# Crystals that contain hafnium: refractive indices

Using VASP 6.6.1 with PBE, the refractive indices were calculated for 20 crystals that contain hafnium, and the results are collected below. Unlike the other columns, the mean atomic mass is determined by the formula alone.

| crystal | long-wavelength refractive index | mean atomic mass (u) |
|---|---|---|
| HfSnO4 (P2_1/m) | 2.204 | 60.20 |
| SrHfO3 (I4/mcm) | 2.090 | 62.82 |
| Mg2HfTiO6 (P4mm) | 1.955 | 37.10 |
| ZrHfO4 (I4_1/a) | 2.292 | 55.62 |
| HfSi3O8 (P3) | 1.500 | 32.56 |
| CeHf3O8 (Pm-3m) | 2.441 | 66.97 |
| ZrHfTi2O8 (P1) | 2.495 | 41.12 |
| BaSrHf2O6 (Cmmm) | 2.122 | 67.79 |
| HfO2 (Pbca) | 2.197 | 70.16 |
| BaHfAl2O6 (P4/mmm) | 2.269 | 46.58 |
| HfTi3O8 (P-4m2) | 2.447 | 37.51 |
| Y2Hf2O7 (Fd-3m) | 2.119 | 58.80 |
| Li2HfMoO6 (R3) | 2.366 | 38.43 |
| Sr2HfTiO6 (P4mm) | 2.207 | 49.76 |
| Cs2HfF6 (P-3m1) | 1.489 | 62.03 |
| Hf2SiSnO8 (P2) | 2.117 | 52.65 |
| HfSi2GeO8 (Pmmm) | 2.062 | 36.27 |
| Hf2SiSnO8 (Pmmm) | 2.126 | 52.65 |
| ZrHfSiO6 (P3m1) | 2.351 | 43.75 |
| HfTiPb2O6 (Pmm2) | 2.508 | 73.68 |

- Among the crystals listed, HfTiPb2O6 has the highest refractive index (2.508) and Cs2HfF6 the lowest (1.489).
- For these crystals, refractive index and mean atomic mass vary largely independently of one another.
- A close agreement in refractive index between ZrHfTi2O8 (2.495) and HfTiPb2O6 (2.508) is not reflected in their mean atomic mass, which is 41.12 u for ZrHfTi2O8 and 73.68 u for HfTiPb2O6.

The calculations say nothing about whether each of these crystals can be produced. A number of them exist on paper only.